## Crystals of space group R-3m that contain nitrogen: band gap, volume per atom, density and formation energy

For 6 crystals of space group R-3m that contain nitrogen, the band gap, volume per atom, density and formation energy shown below come from calculations with revTPSS, run in VASP.

| crystal | band gap (eV) | volume per atom (Å³) | density (g/cm³) | formation energy (eV/atom) |
|---|---|---|---|---|
| CdGeN2 | 0.000 | 16.31 | 5.42 | 0.768 |
| CdSiN2 | 0.000 | 15.49 | 4.52 | 0.469 |
| CdCN2 | 2.423 | 13.46 | 4.70 | 0.112 |
| MgCN2 | 3.889 | 10.98 | 2.43 | -0.667 |
| HfSi5N8 | 1.866 | 9.21 | 5.55 | -0.963 |
| Si5SnN8 | 2.508 | 9.15 | 4.81 | -0.732 |

Split the table in two. The 3 crystals that contain cadmium average 0.808 eV in band gap, the remainder 2.754 eV. By and large, the larger the volume per atom, the smaller the band gap. The tendency has exceptions, among them CdCN2 and HfSi5N8. Although the volume per atom of CdCN2 is larger, at 13.46 Å³ against 9.21 Å³, its band gap is larger: 2.423 eV against 1.866 eV.